**Refractive index at 589 nm and extinction coefficient at 589 nm across a set of crystals that contain magnesium**

In VASP, with r2SCAN (shifted to the HSE06 gap), the refractive index at 589 nm and extinction coefficient at 589 nm were calculated for 8 crystals that contain magnesium, and the table reports the results. Mean atomic masses in the table follow directly from the formulas and are not results of the calculations.

```json
[
  {"crystal": "Mg2Ag4GeSnSe8", "structure": "C2", "refractive index at 589 nm": 2.9, "extinction coefficient at 589 nm": 0.283, "mean atomic mass (u)": 81.4},
  {"crystal": "MgAg2SnSe4", "structure": "I-4", "refractive index at 589 nm": 2.9, "extinction coefficient at 589 nm": 0.277, "mean atomic mass (u)": 84.3},
  {"crystal": "MgAg2GeSe4", "structure": "I-4", "refractive index at 589 nm": 2.9, "extinction coefficient at 589 nm": 0.258, "mean atomic mass (u)": 78.6},
  {"crystal": "CsMg4AsN2", "structure": "P4/mmm", "refractive index at 589 nm": 2.5, "extinction coefficient at 589 nm": 0.156, "mean atomic mass (u)": 41.6},
  {"crystal": "Mg2Si", "structure": "antifluorite", "refractive index at 589 nm": 4.6, "extinction coefficient at 589 nm": 0.011, "mean atomic mass (u)": 25.6},
  {"crystal": "Mg2Zn3TeS4", "structure": "R3m", "refractive index at 589 nm": 2.3, "extinction coefficient at 589 nm": 0.005, "mean atomic mass (u)": 50.1},
  {"crystal": "MgGeP2", "structure": "I-42d", "refractive index at 589 nm": 3.2, "extinction coefficient at 589 nm": 0.000, "mean atomic mass (u)": 39.7},
  {"crystal": "MgZnGa2In2O8", "structure": "Pm", "refractive index at 589 nm": 1.9, "extinction coefficient at 589 nm": 0.000, "mean atomic mass (u)": 41.9}
]
```

The mean atomic mass and the extinction coefficient at 589 nm tend to rise together: crystals with a higher mean atomic mass mostly show a higher extinction coefficient at 589 nm. The tendency does not hold for MgZnGa2In2O8 and Mg2Si. Of the two, MgZnGa2In2O8 has the higher mean atomic mass (41.9 u against 25.6 u), while its extinction coefficient at 589 nm is lower: 0.000 against 0.011.

Although the mean atomic mass of CsMg4AsN2 (41.6 u) is close to that of MgZnGa2In2O8 (41.9 u), the extinction coefficients at 589 nm are clearly apart, 0.156 and 0.000. Averaged over the 3 crystals that contain selenium, the extinction coefficient at 589 nm comes to 0.273. For the others the mean is 0.034.